## Computed substitution energy, change in volume per atom and distance to the site's neighbours for bismuth-doped crystals that contain germanium

Calculated substitution energy, change in volume per atom and distance to the site's neighbours for 6 bismuth-doped crystals that contain germanium follow. Method: PBE, program: CP2K.

```
crystal   crystal structure                                                              defect  substitution energy (eV)  change in volume (%)  mean distance to neighbours (Å)
SiGe4C5                  Cm                                          Bi-doped, cell of 30 atoms                       3.0                   3.3                            2.316
Si2Ge                 P-3m1  Bi-doped, +1% biaxial strain in the (0001) plane, cell of 24 atoms                       1.7                   2.0                            2.683
SiGe                  P-3m1                                          Bi-doped, cell of 32 atoms                       1.6                   2.7                            2.674
Si3Ge5                P-43m                                          Bi-doped, cell of 32 atoms                       1.5                   2.6                            2.734
Si2GeSn                 R3m                                          Bi-doped, cell of 28 atoms                       0.9                   0.9                            2.720
Si2Ge5Sn               P3m1                                          Bi-doped, cell of 32 atoms                       0.9                   1.2                            2.721
```

Crystals with a higher substitution energy mostly have a larger change in volume per atom as well. Bi-doped Si2Ge and Bi-doped SiGe break the pattern. Substitution energy: 1.7 eV for Bi-doped Si2Ge, 1.6 eV for Bi-doped SiGe. Change in volume per atom: 2.0 % for Bi-doped Si2Ge, 2.7 % for Bi-doped SiGe, so the change in volume per atom of Bi-doped Si2Ge is smaller. The largest change in volume per atom in the table belongs to Bi-doped SiGe4C5 (3.3 %), the smallest to Bi-doped Si2GeSn (0.9 %).

Defects are neutral, and the pure elements serve as the source and sink for exchanged atoms.